Crystals that contain titanium, calculated minimum optical phonon frequency, elastic constant C33 and maximum zone-centre phonon frequency without LO shift

Below are minimum optical phonon frequency, elastic constant C33 and maximum zone-centre phonon frequency without LO shift of 15 crystals that contain titanium, all computed with SevenNet-l3i5 in SevenNet.

| crystal | structure | min. optical phonon at Γ (cm⁻¹) | C33 (GPa) | max. phonon at Γ, no LO shift (cm⁻¹) |
|---|---|---|---|---|
| TiSiO4 | P6_3mc | 16 | 147.4 | 1058.3 |
| Ti3C2N | I4/mmm | 199 | 464.6 | 689.2 |
| Nd2Ti2SeO5 | P4/mmm | −107 | 174.7 | 645.8 |
| TiCrC2 | R-3m | 136 | 385.3 | 640.9 |
| Ti2VCN2 | P3m1 | 158 | 475.4 | 623.4 |
| TiMnN2 | P6_3/mmc | 82 | 357.4 | 613.4 |
| La2TiSnO6 | R-3 | −95 | 121.4 | 604.2 |
| Hf4TiN5 | R-3m | 69 | 393.6 | 531.6 |
| TiSn2N2O | I4/mmm | −80 | 59.8 | 416.3 |
| TiAlCoPt | P4mm | 94 | 253.5 | 371.8 |
| TiAl2Ni | P3m1 | 117 | 222.4 | 367.5 |
| Ti3TaCo8 | R3m | 53 | 304.5 | 336.9 |
| Ti4Co5Pt | P4/mmm | 46 | 269.5 | 241.6 |
| TiGaCu6 | P4/mmm | 107 | 160.2 | 241.6 |
| Ti6PdIr | P-6m2 | 12 | 174.7 | 211.8 |

By and large, the crystals with the higher minimum optical phonon frequency are also those with the higher elastic constant C33. Against this tendency, the minimum optical phonon frequency of TiGaCu6 exceeds that of Ti4Co5Pt (107 cm⁻¹ against 46 cm⁻¹), while its elastic constant C33 is lower: 160.2 GPa against 269.5 GPa. Mean elastic constant C33: 441.8 GPa for the 3 crystals that contain carbon, 219.9 GPa for the rest. Imaginary frequencies are listed as negative values. Where one appears, the structure is not stable in this form.